This table covers 19 crystals with the rock-salt structure. The columns give Young's modulus, Poisson's ratio and lattice parameter a, calculated with PBE in CP2K.

| crystal | Young's modulus (GPa) | Poisson's ratio | a (Å) |
|---|---|---|---|
| AlN | 499.6 | 0.156 | 4.064 |
| GeTe | 95.9 | 0.168 | 6.020 |
| MgO | 280.0 | 0.177 | 4.260 |
| YN | 286.8 | 0.201 | 4.913 |
| CaS | 97.1 | 0.212 | 5.733 |
| GaN | 335.2 | 0.226 | 4.285 |
| PbTe | 61.3 | 0.235 | 6.569 |
| ScAs | 132.7 | 0.238 | 5.489 |
| SnS | 79.0 | 0.251 | 5.886 |
| CrTe | 87.9 | 0.288 | 5.721 |
| ScSe | 103.8 | 0.292 | 5.479 |
| ScC | 192.2 | 0.293 | 4.678 |
| CdS | 89.0 | 0.295 | 5.515 |
| CdSe | 73.1 | 0.295 | 5.766 |
| LaS | 96.8 | 0.305 | 5.894 |
| TlI | 16.4 | 0.311 | 7.118 |
| NbGe | 139.3 | 0.334 | 5.276 |
| NiO | 181.4 | 0.335 | 4.239 |
| LaTe | 54.0 | 0.341 | 6.504 |

AlN has the highest Young's modulus in the table, 499.6 GPa. The lowest Young's modulus belongs to TlI, with 16.4 GPa. Where the lattice parameter a is larger, the Young's modulus is mostly lower. GeTe and CdSe break the trend. The lattice parameter a is larger for GeTe (6.020 Å) than for CdSe (5.766 Å). The Young's modulus is higher for GeTe (95.9 GPa) than for CdSe (73.1 GPa). YN and NiO likewise do not follow the tendency. For YN, the lattice parameter a is 4.913 Å. For NiO, it is 4.239 Å. The Young's modulus is 286.8 GPa for YN and 181.4 GPa for NiO. So YN has the larger lattice parameter a, but its Young's modulus is higher. The crystals that contain nitrogen number 3. Their Young's modulus is 373.9 GPa on average, against 111.2 GPa for the others.